# Computed values for crystals that contain indium: formation energy, Fermi velocity and maximum zone-centre phonon frequency without LO shift

The table below lists the formation energy, Fermi velocity and maximum zone-centre phonon frequency without LO shift of 7 crystals that contain indium, all calculated with PBEsol in the unnamed code.

| crystal | structure | formation energy (eV/atom) | mean Fermi velocity (×10⁵ m/s) | max. phonon at Γ, no LO shift (cm⁻¹) |
|---|---|---|---|---|
| La2InSi | Amm2 | −0.591 | 2.289 | 253 |
| In2Co | P4/mmm | −0.013 | 4.784 | 235 |
| InCu2Au | P-3m1 | 0.128 | 9.153 | 216 |
| InAuPd2 | P3m1 | −0.063 | 5.323 | 212 |
| InCuAuPd | P3m1 | −0.028 | 8.144 | 204 |
| InNi2Ag | F-43m | 0.092 | 5.587 | 203 |
| In2NiAg | Heusler | 0.014 | 10.066 | 142 |

Of all the crystals in the table, InCu2Au has the highest formation energy, 0.128 eV/atom, and La2InSi the lowest, −0.591 eV/atom. The formation energy tends to follow the Fermi velocity. Crystals whose Fermi velocity is higher mostly show a higher formation energy, though not in every case. Compare InAuPd2 with In2Co. The Fermi velocity is 5.323 ×10⁵ m/s for InAuPd2 and 4.784 ×10⁵ m/s for In2Co, so that of InAuPd2 is higher. Even so, the formation energy of InAuPd2, −0.063 eV/atom, is lower than that of In2Co, −0.013 eV/atom.